### Calculated Debye temperature, elastic constant C33 and formation energy of crystals that contain silicon

Listed here are 15 crystals that contain silicon with their Debye temperature, elastic constant C33 and formation energy, calculated with MACE-MPA-0 in MACE.

```
crystal     structure  elastic Debye temperature (K)  C33 (GPa)  formation energy (eV/atom)
Pd3RuSi3Ge         R3                         330.65      189.7                       -0.45
CoNiMoSi6        I4mm                         479.54      243.9                       -0.27
Ru6Si2Ge        P-62m                         415.41      389.9                       -0.16
Hf2NbSiC4        P3m1                         311.61      220.9                       -0.09
VSi2           P6_222                         797.10      467.5                       -0.49
ZnSiO3            R32                         621.63      417.8                       -2.16
Si2GeSn         P-4m2                         306.60      101.6                        0.11
TiTaSiC        P4/mmm                         481.34      493.2                       -0.09
HfV2Si3C6        P31m                         576.43      255.4                       -0.10
Ti3Si3N8          P-6                         520.37      266.8                       -1.14
Li2HgSiSe4      I-42m                         203.60       43.2                       -0.72
SiGe9             R3m                         344.72      148.2                        0.01
TaSiSb         P4/nmm                         395.70      222.0                       -0.28
NiPtSi          P-62m                         266.58      191.3                       -0.56
SiO2         P4_12_12                         555.21       49.6                       -2.98
```

The Debye temperature is highest for VSi2 and lowest for Li2HgSiSe4. Where the Debye temperature is higher, the elastic constant C33 is usually higher too. The tendency does not hold for SiO2 and Hf2NbSiC4. Although the Debye temperature of SiO2 is higher (555.21 K against 311.61 K), its elastic constant C33 is lower (49.6 GPa against 220.9 GPa). HfV2Si3C6 and TiTaSiC are also an exception. HfV2Si3C6 has the higher Debye temperature (576.43 K against 481.34 K), yet its elastic constant C33 is lower (255.4 GPa against 493.2 GPa). The Debye temperature of CoNiMoSi6 (479.54 K) is close to that of TiTaSiC (481.34 K). The elastic constant C33, however, is 243.9 GPa for CoNiMoSi6 and 493.2 GPa for TiTaSiC.